The 7 films with (10-10) faces that contain ruthenium below are listed with their mean nearest-neighbour distance and work function, computed by PBE in Quantum ESPRESSO.

```
crystal          crystal structure                    film  mean nearest-neighbour distance (Å)  work function (eV)
NbAl2Ru3(10-10)              P-3m1                   7.5 Å                                 2.58               4.326
RuRe(10-10)                  P-3m1                   9.5 Å                                 2.64               4.691
NiRu(10-10)                   R-3m                   4.5 Å                                 2.47               4.737
Ru(10-10)                      hcp                  18.8 Å                                 2.65               4.775
CoRu3(10-10)                     –  9 Å, Co at the surface                                 2.58               4.803
NiRu3(10-10)                     –  9 Å, Ni at the surface                                 2.58               4.943
PtRu3(10-10)                     –  9 Å, Pt at the surface                                 2.64               5.391
```

The work function ranges from 4.326 eV for NbAl2Ru3(10-10) to 5.391 eV for PtRu3(10-10). The data show no systematic dependence of mean nearest-neighbour distance on work function.